Calculations with PBE in VASP 6.6.1 gave the mean nearest-neighbour distance and Drude plasma energy shown here. The table contains 14 crystals of space group F-43m that contain silver.

| crystal | mean nearest-neighbour distance (Å) | Drude plasma energy (eV) |
|---|---|---|
| Zn2AlAg | 2.7695 | 9.74 |
| AlCd2Ag | 2.9724 | 8.80 |
| GaAg2Pt | 2.7780 | 7.59 |
| Li2AlAg | 2.7305 | 7.49 |
| Li2InAg | 2.8574 | 7.21 |
| Li2AgSn | 2.8538 | 6.39 |
| Li2AgPb | 2.9247 | 6.12 |
| Ni2AgSn | 2.6984 | 6.09 |
| AlCoAgIr | 2.6448 | 4.84 |
| AlCoAgRu | 2.6369 | 4.45 |
| AlAgRhRu | 2.6770 | 4.25 |
| AlNiAgRu | 2.6364 | 4.18 |
| Sc2AgSn | 3.0531 | 2.61 |
| Sc2AlAg | 2.9554 | 2.44 |

The Drude plasma energy varies without a clear pattern when the crystals are compared by mean nearest-neighbour distance. The largest mean nearest-neighbour distance in the table belongs to Sc2AgSn, at 3.0531 Å. The smallest belongs to AlNiAgRu, at 2.6364 Å.